Calculations with GPAW at the PBE+D3(BJ) level yielded the formation energy, volume per atom and density reported below for 13 crystals that contain tungsten. The mean atomic mass requires no calculation, as it is fixed by the chemical formula.

| crystal | formation energy (eV/atom) | volume per atom (Å³) | mean atomic mass (u) | density (g/cm³) |
|---|---|---|---|---|
| NbWSn2S8 (Pmm2) | −0.5276 | 20.570 | 64.22 | 5.184 |
| VWP2Cl2 (P-6m2) | −0.0624 | 16.104 | 61.27 | 6.318 |
| ZrW2S6 (P3m1) | −1.0664 | 18.410 | 72.36 | 6.527 |
| NbWP2Cl2 (P-6m2) | −0.0799 | 17.199 | 68.27 | 6.591 |
| WMo2SnSe8 (P-6m2) | −0.4399 | 20.892 | 93.85 | 7.459 |
| NbW2MoSe5S3 (Pm) | −0.7984 | 19.152 | 87.30 | 7.569 |
| W4SeS7 (R3m) | −0.9133 | 17.671 | 86.56 | 8.134 |
| ZrWTe2Se2 (P2/m) | −0.5770 | 23.415 | 114.70 | 8.134 |
| Ta2W2Se3S5 (Cm) | −0.9211 | 19.029 | 93.90 | 8.194 |
| NbW2MoSe8 (P3m1) | −0.6583 | 20.063 | 99.03 | 8.196 |
| VW3Se6S2 (P3m1) | −0.6886 | 19.035 | 95.03 | 8.290 |
| W2SeS3 (P3m1) | −0.8576 | 17.959 | 90.47 | 8.365 |
| Ta2NbWSe8 (P3m1) | −0.7498 | 20.958 | 105.87 | 8.388 |

The volume per atom ranges from 16.104 Å³ for VWP2Cl2 to 23.415 Å³ for ZrWTe2Se2. In general, a larger volume per atom goes along with a higher mean atomic mass in this set. For NbWSn2S8 and W2SeS3 the tendency does not hold. With 20.570 Å³, the volume per atom of NbWSn2S8 is larger than the 17.959 Å³ of W2SeS3, yet its mean atomic mass, 64.22 u, is lower than 90.47 u. Averaged over the 9 crystals that contain selenium, the volume per atom is 19.797 Å³, compared with 18.071 Å³ for the others.